This table lists 13 point defects in crystals that contain tellurium with their defect formation energy and maximum shift of a host atom. All values were calculated with PBE in VASP 6.6.1.

\begin{tabular}{lrrrr}
\hline
crystal & crystal structure & defect & defect formation energy (eV) & max. shift of a host atom (Å) \\
\hline
Mg4Te3S & P-4m2 & Mg vacancy (next to 4 Te), +0.75\% biaxial strain in the (001) plane, cell of 31 atoms & 3.3 & 0.87 \\
ZnCd3Te2Se2 & Cmm2 & Te-on-Zn antisite, cell of 32 atoms & 2.7 & 0.61 \\
Mg3TeSeS & P3m1 & Te vacancy, cell of 53 atoms & 2.7 & 0.58 \\
Hf3Te3Se2S & – & Te vacancy (site 2 of 3), sheet, cell of 26 atoms & 2.3 & 0.32 \\
MgTe & wurtzite & Cu interstitial, −0.75\% biaxial strain in the (0001) plane, cell of 37 atoms & 2.2 & 0.06 \\
BiSb3Te3Se3 & – & Se vacancy (next to 2 Bi and 4 Sb), sheet, cell of 19 atoms & 1.8 & 0.27 \\
ZnCdTe2 & P3m1 & Te interstitial, cell of 37 atoms & 1.6 & 1.54 \\
GeSb2Te4 & – & Sb vacancy (site 2 of 2), sheet, cell of 27 atoms & 1.5 & 0.24 \\
BiSb3Te3S3 & – & S vacancy (next to 1 Bi and 2 Sb), sheet, cell of 19 atoms & 1.2 & 0.14 \\
Cd2TeSe & P3m1 & Te-on-Se antisite, cell of 36 atoms & 0.3 & 0.16 \\
BaTiTe2H2 & Pmm2 & H vacancy (1-fold site), +0.75\% biaxial strain in the (100) plane, cell of 23 atoms & 0.2 & 0.15 \\
Mg2ZnCdTe4 & P3m1 & Li interstitial, cell of 33 atoms & 0.2 & 0.11 \\
Zn4TeSeS2 & Pm & S-on-Se antisite, cell of 32 atoms & -0.1 & 0.09 \\
\hline
\end{tabular}

At the top end of the maximum shift of a host atom range stands the Te interstitial in ZnCdTe2 with 1.54 Å. The bottom end is the Cu interstitial in MgTe with 0.06 Å. Crystals with a higher defect formation energy mostly have a larger maximum shift of a host atom as well, though the rule does not hold for every pair. Against this tendency, the Cu interstitial in MgTe has a higher defect formation energy than the Te-on-Se antisite in Cd2TeSe (2.2 eV against 0.3 eV) but a smaller maximum shift of a host atom (0.06 Å against 0.16 Å). Defect energies refer to atoms exchanged with the pure elements, and every defect is neutral.